## Table of maximum atomic spin moment and gap between filled and empty levels for point defects in crystals that contain scandium

For 10 point defects in crystals that contain scandium I computed maximum atomic spin moment and gap between filled and empty levels at the LDA level in CP2K. The table gives the values. All structures used here had first been relaxed with r2SCAN.

| crystal | crystal structure | defect | max. spin moment of an atom (μB) | gap between filled and empty levels (eV) |
|---|---|---|---|---|
| Sc2O3 | C2/m | N-doped, cell of 30 atoms | 0.786 | 0.242 |
| Sc2AlGaN4 | I-4 | N interstitial, cell of 33 atoms | 0.346 | 0.207 |
| Sc2AlInO6 | R3 | Pb-doped, cell of 40 atoms | 0.418 | 0.174 |
| ScAlN2 | Pna2_1 | Al vacancy, cell of 31 atoms | 0.671 | 0.168 |
| ScAl2InO6 | R3 | Al vacancy (site 1 of 2), cell of 39 atoms | 0.534 | 0.115 |
| Sc4C3 | I-43d | Mn-doped, cell of 28 atoms | 3.165 | 0.000 |
| YScInN3 | I4mm | Si-doped, cell of 30 atoms | 0.524 | 0.000 |
| ScInO3 | R3m | Sc vacancy, cell of 34 atoms | 0.681 | 0.000 |
| ScIn3O6 | R3 | Ca-doped, cell of 40 atoms | 0.080 | 0.000 |
| Sc3InO6 | Cm | 11.1% Zn | 0.217 | 0.000 |

I see no clear relation between the maximum atomic spin moment and the gap between filled and empty levels in this table. The mean maximum atomic spin moment is 0.409 μB for the 6 crystals that contain indium and 1.242 μB for those that do not.